Calculations with PW91 in SIESTA were carried out for 7 crystals of space group R3m, and the resulting band gap and effective electron mass are tabulated below. Structures relaxed beforehand with PBEsol were used.

| crystal | band gap (eV) | electron mass (mₑ) |
|---|---|---|
| Cd4HgTe5 | 0.4 | 0.04 |
| Pb5Te2Se2S | 0.5 | 0.13 |
| Na4Sb4Se7S | 0.7 | 0.18 |
| ScZnInO4 | 2.0 | 0.27 |
| Si4SnC5 | 1.0 | 0.40 |
| ScZnAlO4 | 3.5 | 0.41 |
| ZrSi4C5 | 1.0 | 0.74 |

A band gap of 3.5 eV is calculated for ScZnAlO4, the largest value in the table. The smallest, 0.4 eV, belongs to Cd4HgTe5. Where the band gap is larger, the effective electron mass is usually larger too. This does not hold for ScZnInO4 and ZrSi4C5. The band gap of ScZnInO4 is larger, 2.0 eV against 1.0 eV, while its effective electron mass is smaller, 0.27 mₑ against 0.74 mₑ.